Computed density and lattice parameter a of crystals of space group Imm2 that contain copper

Listed below are 8 crystals of space group Imm2 that contain copper together with their density and lattice parameter a. These quantities were computed with EAM, and the calculations were run in LAMMPS.

| crystal | density (g/cm³) | a (Å) |
|---|---|---|
| CoNiCu2 | 8.835 | 2.515 |
| Co3NiCu | 8.845 | 2.509 |
| Co2NiCu | 8.847 | 2.506 |
| Co2NiCu2 | 8.906 | 2.512 |
| CoNiCu | 8.907 | 2.509 |
| CoNi2Cu4 | 8.922 | 2.524 |
| CoCuAg | 9.320 | 2.734 |
| CoCuPt | 14.477 | 2.582 |

The density and the lattice parameter a vary largely in the same direction: a higher density usually coincides with a larger lattice parameter a. One deviation concerns CoNiCu and CoNiCu2. The density is higher for CoNiCu, at 8.907 g/cm³ against 8.835 g/cm³, but the lattice parameter a of CoNiCu, 2.509 Å, is smaller than that of CoNiCu2, 2.515 Å. Of all the entries, CoCuPt shows the highest density (14.477 g/cm³), while CoNiCu2 shows the lowest density (8.835 g/cm³).